**Computed volume per atom and density for crystals of space group Cm**

Calculated values, PBE in Quantum ESPRESSO: volume per atom and density for 8 crystals of space group Cm, one row per crystal. I took the mean atomic mass from the formula, not from the calculations.

| crystal | volume per atom (Å³) | mean atomic mass (u) | density (g/cm³) |
|---|---|---|---|
| TiTa4NbC6 | 11.06 | 78 | 11.722 |
| Hf3W4Si5 | 16.78 | 118 | 11.635 |
| Ta3Si5Ge | 15.02 | 84 | 9.288 |
| ZnIn4SiN6 | 13.93 | 53 | 6.326 |
| GeC | 12.49 | 42 | 5.627 |
| ZnCdSe2 | 26.57 | 84 | 5.246 |
| Sb4As2PNF2 | 23.60 | 72 | 5.065 |
| Cs3KSe6 | 38.60 | 91 | 3.922 |

As a rough rule, a larger volume per atom comes with a lower density in these crystals. I note Hf3W4Si5 as an exception. Against GeC, it has the larger volume per atom (16.78 Å³ against 12.49 Å³), while its density is higher (11.635 g/cm³ against 5.627 g/cm³). Why is Hf3W4Si5 denser than GeC despite the larger volume per atom? Its mean atomic mass is higher: 118 u compared with 42 u. That accounts for it. The volume per atom runs from 11.06 Å³ for TiTa4NbC6 up to 38.60 Å³ for Cs3KSe6.